**Minimum direct gap, electron affinity and ionisation energy of sheets that contain sulfur**

So we have 8 sheets that contain sulfur. For each, the table shows the minimum direct gap, electron affinity and ionisation energy, calculated with PBEsol. The code was GPAW 26.7.0. Structures first, then these numbers. The structures were relaxed with PBE+D3(BJ).

```
crystal	form	minimum direct gap (eV)	electron affinity (eV)	ionisation energy (eV)
WS2	turned 180°, S over W	1.91	3.988	5.32
Hf2Se3S	2 layers	0.39	5.250	5.58
HfSeS	parallel, S over Se	1.36	5.268	5.71
WMo2S6	single layer	1.81	4.133	5.94
PtSnS4	2 layers	1.38	4.942	6.16
HfS2	5 layers	1.75	5.332	6.24
ZrHfS4	3 layers	0.91	5.438	6.33
TiSn2S6	single layer	0.89	5.863	6.36
```

For the minimum direct gap, the two ends are WS2 at 1.91 eV and Hf2Se3S at 0.39 eV. The electron affinity and the minimum direct gap mostly pull in opposite directions. The crystals with the larger electron affinity tend to have the smaller minimum direct gap. Here's an exception. The electron affinity of HfS2, 5.332 eV, is larger than the 5.250 eV of Hf2Se3S. Even so, the minimum direct gap of HfS2 is larger: 1.75 eV, where Hf2Se3S has 0.39 eV. Hf2Se3S and HfSeS have nearly equal electron affinities, 5.250 eV and 5.268 eV. Their minimum direct gaps differ clearly, 0.39 eV and 1.36 eV.